For this exercise we take 6 crystals of space group P-3m1 that contain carbon and tabulate their lattice parameter c and mean nearest-neighbour distance. Every value was calculated with r2SCAN+D3(BJ), using the unnamed code.

```
crystal  c (Å)  mean nearest-neighbour distance (Å)
Zr2NbC3   8.00                                 2.29
Zr3CN2    7.98                                 2.29
Hf3CN2    7.87                                 2.26
NbW2C3    7.61                                 2.18
Ti3CN2    7.35                                 2.11
NbV2C3    7.32                                 2.11
```

The lattice parameter c is largest for Zr2NbC3 (8.00 Å) and smallest for NbV2C3 (7.32 Å). Crystals with a larger mean nearest-neighbour distance tend, on the whole, to have a larger lattice parameter c as well. Consider the crystals that differ only in one element taken from the same group: Ti3CN2 7.35 Å, Zr3CN2 7.98 Å, Hf3CN2 7.87 Å. The lattice parameter c goes up at some steps and down at others.